## Calculated Poisson's ratio, elastic constant C33 and density of states near the Fermi level for crystals of two elements

This table covers 10 crystals of two elements. Their Poisson's ratio, elastic constant C33 and density of states near the Fermi level come from PBEsol calculations run in the unnamed code.

| crystal | structure | Poisson's ratio | C33 (GPa) | DOS within 0.2 eV of the Fermi level (states/eV per atom) |
|---|---|---|---|---|
| Ti2Ta3 | I4/mmm | 0.41 | 193 | 1.91 |
| NiIr3 | P4/mmm | 0.26 | 461 | 1.12 |
| CuO | wurtzite | 0.43 | 286 | 1.11 |
| CoPt | P4/mmm | 0.29 | 350 | 1.10 |
| Pt4Mo | I4/m | 0.31 | 433 | 0.91 |
| Cu2Ir | CdI2 type | 0.32 | 360 | 0.70 |
| InMo3 | P4/mmm | 0.32 | 220 | 0.66 |
| OsB2 | P6_3/mmc | 0.26 | 910 | 0.33 |
| LiCu2 | CdI2 type | 0.32 | 177 | 0.29 |
| WGe2 | I4/mmm | 0.20 | 393 | 0.28 |

OsB2 has the highest elastic constant C33, 910 GPa, while LiCu2 has the lowest, 177 GPa. Crystals with a higher Poisson's ratio mostly have a lower elastic constant C33. Compare CuO with LiCu2: the Poisson's ratio is 0.43 against 0.32, while the elastic constant C33 is 286 GPa against 177 GPa, so CuO has the higher elastic constant C33 despite the higher Poisson's ratio.